# Table of formation energy and lattice parameter c for crystals with the rutile structure that contain oxygen

Listed here are 10 crystals with the rutile structure that contain oxygen with their formation energy and lattice parameter c. These are calculated values, obtained with SevenNet-0 in SevenNet, not measurements. The mean atomic mass is given from the formula of each crystal. No calculation of the structure enters it.

| crystal | formation energy (eV/atom) | mean atomic mass (u) | c (Å) |
|---|---|---|---|
| PbO2 | -0.8636 | 79.73 | 3.45 |
| NbO2 | -2.4492 | 41.63 | 2.91 |
| RuO2 | -1.0265 | 44.36 | 3.14 |
| SnO2 | -1.6887 | 50.24 | 3.24 |
| SbO2 | -1.2656 | 51.25 | 3.34 |
| ZrO2 | -3.3335 | 41.07 | 3.29 |
| TeO2 | -0.8671 | 53.20 | 3.43 |
| SiO2 | -2.6465 | 20.03 | 2.69 |
| TiO2 | -3.0586 | 26.62 | 2.97 |
| IrO2 | -0.7902 | 74.74 | 3.19 |

Broadly, the mean atomic mass follows the formation energy: a higher formation energy mostly goes with a higher mean atomic mass. Compare SiO2 with ZrO2: the formation energy of SiO2 is higher (-2.6465 eV/atom against -3.3335 eV/atom), while its mean atomic mass is lower (20.03 u against 41.07 u). This runs against the tendency. The formation energy ranges from -3.3335 eV/atom for ZrO2 to -0.7902 eV/atom for IrO2.